We calculated the surface energy, band gap and ionisation energy of 11 films with (110) faces. The calculations used PBEsol and were run in the unnamed code.

```
crystal         crystal structure    film  surface energy (J/m²)  band gap (eV)  ionisation energy (eV)
KF(110)                 rock salt  20.6 Å                    0.4          4.828                    5.64
HfSiO4(110)              I4_1/amd   9.3 Å                    1.4          4.480                    7.91
CdF2(110)                fluorite  15.2 Å                    0.6          2.790                    7.37
LiGe2N3(110)               Cmc2_1  14.3 Å                    1.5          2.526                    5.76
SnPbO3(110)                  Cmcm  12.4 Å                    0.9          1.679                    5.59
BeTe(110)             zinc blende   9.9 Å                    0.5          1.452                    5.28
MgSe(110)               rock salt   7.8 Å                    0.8          1.273                    5.10
ScAlN2(110)                P4/mmm  12.9 Å                    1.1          1.159                    3.68
Ba2FeBiO6(110)              Fm-3m   5.8 Å                    0.6          0.855                    5.01
Ba3ZnN2O(110)              P4/mmm  14.4 Å                    0.4          0.284                    2.43
In2SbAs(110)                I-42d   6.7 Å                    0.5          0.197                    4.74
```

The band gap and the ionisation energy tend to rise together. A larger band gap usually comes with a higher ionisation energy. Compare KF(110) with CdF2(110). The band gap is 4.828 eV for KF(110) and 2.790 eV for CdF2(110). The ionisation energy is 5.64 eV for KF(110) and 7.37 eV for CdF2(110), so it is lower for the crystal with the larger band gap. KF(110) has the largest band gap in the table, 4.828 eV. In2SbAs(110) has the smallest, 0.197 eV.